### Table of minimum direct gaps for crystals that contain carbon

For 10 crystals that contain carbon, we report the minimum direct gaps as obtained from calculations with MS2, run in VASP. Structural relaxation was done in a separate, earlier step with PBEsol, and the values here were computed on the resulting structures. The column with the mean atomic mass is taken from the formula of each crystal rather than from the calculations.

```
crystal      structure  minimum direct gap (eV)  mean atomic mass (u)
Ca6P2TeC        P4/mmm                      0.2                  44.2
Ca6TeCN2        P4/mmm                      0.4                  40.8
Si3GeC2             Cc                      0.4                  30.2
Na2Zn2TeC         Pmm2                      0.4                  52.7
BPC2              Pmm2                      1.3                  16.5
Sn2CO6              C2                      1.9                  38.4
Si4SnC5            I-4                      2.4                  29.1
NiCO3             R-3c                      3.1                  23.7
SiC        zinc blende                      4.9                  20.0
Si3CO8              C2                      6.4                  18.7
```

- The minimum direct gap is largest for Si3CO8, with 6.4 eV, and smallest for Ca6P2TeC, with 0.2 eV.
- Looking at the minimum direct gap and the mean atomic mass side by side, one tends to fall as the other rises: a larger minimum direct gap mostly comes with a lower mean atomic mass.
- One departure from this trend is NiCO3: its minimum direct gap of 3.1 eV is larger than that of BPC2 (1.3 eV), yet its mean atomic mass, 23.7 u, is higher than the 16.5 u of BPC2.
- Taken together, the 3 crystals in the table that contain tellurium reach a mean minimum direct gap of 0.3 eV, while the others average 2.9 eV.